# Computed bulk modulus, shear modulus, mean nearest-neighbour distance and density of crystals that contain lutetium

This table holds 16 crystals that contain lutetium. Its columns give the bulk modulus, shear modulus, mean nearest-neighbour distance and density. All values came from SevenNet-l3i5 calculations in SevenNet 0.13.0.

\begin{tabular}{lrrrr}
\hline
crystal & bulk modulus (GPa) & shear modulus (GPa) & mean nearest-neighbour distance (Å) & density (g/cm³) \\
\hline
CsRbLu2Se4 (P-1) & 35.19 & 20 & 3.011 & 5.92 \\
CsRbLu2Se4 (P1) & 35.25 & 20 & 3.009 & 5.92 \\
CsLuSeS (P2\_1/m) & 38.30 & 22 & 2.941 & 5.79 \\
LuYCu2 (Heusler) & 73.01 & 25 & 2.973 & 8.02 \\
DyLuPt2Bi2 (P-4m2) & 88.40 & 30 & 2.900 & 12.60 \\
Lu3In2P5 (C2/m) & 89.05 & 31 & 2.751 & 7.12 \\
LaLuMgGe2 (Cmmm) & 68.26 & 31 & 2.813 & 6.78 \\
LuH2 (fluorite) & 77.03 & 38 & 2.175 & 9.28 \\
LuRe2SiC (Cmcm) & 211.77 & 46 & 2.199 & 12.64 \\
LuYSi2O7 (C2/c) & 145.58 & 62 & 1.749 & 4.99 \\
LuGaIn2O6 (R3) & 163.79 & 65 & 2.079 & 7.57 \\
Lu6AlGaO12 (R-3) & 164.27 & 72 & 2.050 & 8.76 \\
Lu2ScAlO6 (R-3) & 140.10 & 79 & 1.999 & 7.47 \\
La3LuZr4O14 (R-3m) & 157.88 & 80 & 2.165 & 6.24 \\
Lu3TaO7 (Cmmm) & 167.01 & 91 & 2.079 & 9.49 \\
LaLuAl2O6 (Fm-3m) & 199.64 & 119 & 2.029 & 7.31 \\
\hline
\end{tabular}

CsRbLu2Se4 (P-1) had the largest mean nearest-neighbour distance in the table, 3.011 Å. LuYSi2O7 had the smallest, 1.749 Å. Shear modulus and mean nearest-neighbour distance tended to move in opposite directions. A higher shear modulus usually came with a smaller mean nearest-neighbour distance. The tendency failed for Lu3TaO7 and LuYSi2O7. Lu3TaO7 had a higher shear modulus (91 GPa against 62 GPa). But its mean nearest-neighbour distance of 2.079 Å was larger than the 1.749 Å of LuYSi2O7.